## Elastic constant C33, minimum optical phonon frequency and transverse speed of sound for a set of crystals of two elements

This table contains 13 crystals of two elements together with their elastic constant C33, minimum optical phonon frequency and transverse speed of sound, each calculated with MEAM as implemented in LAMMPS.

| crystal | structure | C33 (GPa) | min. optical phonon at Γ (cm⁻¹) | transverse speed of sound (km/s) |
|---|---|---|---|---|
| FePd | P3m1 | 227.1 | 61.6 | 2.17 |
| Ni2Pd | I4/mmm | 230.8 | 145.2 | 2.71 |
| V8Pt | I4/mmm | 247.4 | 96.0 | 2.76 |
| Fe7Ni2 | P-31m | 283.1 | 97.2 | 2.51 |
| Co2Cu | CdI2 type | 284.2 | 110.3 | 2.82 |
| Ni8W | I4/mmm | 296.0 | 159.8 | 3.04 |
| MnCo3 | P-6m2 | 300.2 | 96.1 | 2.87 |
| Ni2Pd | CdI2 type | 311.1 | 105.8 | 2.70 |
| CrNi3 | P-6m2 | 336.4 | 98.5 | 2.94 |
| Co7Ni2 | P-31m | 337.6 | 136.0 | 3.15 |
| Fe4Co3 | R3 | 342.6 | 142.5 | 2.73 |
| AlN | wurtzite | 358.4 | 195.4 | 4.64 |
| SiC | wurtzite | 672.7 | 256.8 | 6.72 |

The transverse speed of sound tends to increase with the elastic constant C33: crystals whose elastic constant C33 is higher mostly have a higher transverse speed of sound. Compared with Ni8W, Fe4Co3 has a higher elastic constant C33 (342.6 GPa against 296.0 GPa) and nevertheless a lower transverse speed of sound (2.73 km/s against 3.04 km/s). A further exception is Ni2Pd (CdI2 type): its elastic constant C33 of 311.1 GPa is higher than that of V8Pt (247.4 GPa), yet its transverse speed of sound of 2.70 km/s is lower than that of V8Pt (2.76 km/s). Among the listed crystals, the transverse speed of sound is highest for SiC (6.72 km/s) and lowest for FePd (2.17 km/s).